The following table contains calculated maximum atomic spin moment, surface energy, density of states near the Fermi level and work function for 9 films with (0001) faces. All calculations used PBEsol and were run in VASP.

```
crystal	crystal structure	film	max. spin moment of an atom (μB)	surface energy (J/m²)	DOS within 0.2 eV of the Fermi level (states/eV per atom)	work function (eV)
CrSn2(0001)	P6_222	5.0 Å	3.5	0.6	0.6	4.159
NiPt2(0001)	CdI2 type	19.4 Å	0.9	1.4	1.5	5.515
Fe3Ge(0001)	P6_3/mmc	4.2 Å	2.3	1.9	1.1	4.819
Mn3Sn(0001)	P6_3/mmc	8.5 Å	2.7	1.9	1.1	4.513
GaFe3(0001)	P6_3/mmc	6.2 Å	2.4	2.2	1.0	4.987
Ni(0001)	R-3m	12.0 Å	0.7	2.2	1.9	5.200
Co(0001)	hcp	17.9 Å	1.7	2.5	0.9	5.131
Fe3Ni2(0001)	R-3m	12.1 Å	3.0	2.6	1.3	3.902
Fe3Mo(0001)	P6_3/mmc	4.0 Å	0.3	3.0	1.5	4.993
```

The maximum atomic spin moment and the work function are inversely correlated in this set: a larger maximum atomic spin moment is mostly accompanied by a smaller work function. NiPt2(0001) and Fe3Mo(0001) provide a counterexample. The maximum atomic spin moment of NiPt2(0001) is larger (0.9 μB against 0.3 μB), but the work function of NiPt2(0001) is larger (5.515 eV against 4.993 eV). Across the table, the maximum atomic spin moment is largest for CrSn2(0001) (3.5 μB) and smallest for Fe3Mo(0001) (0.3 μB).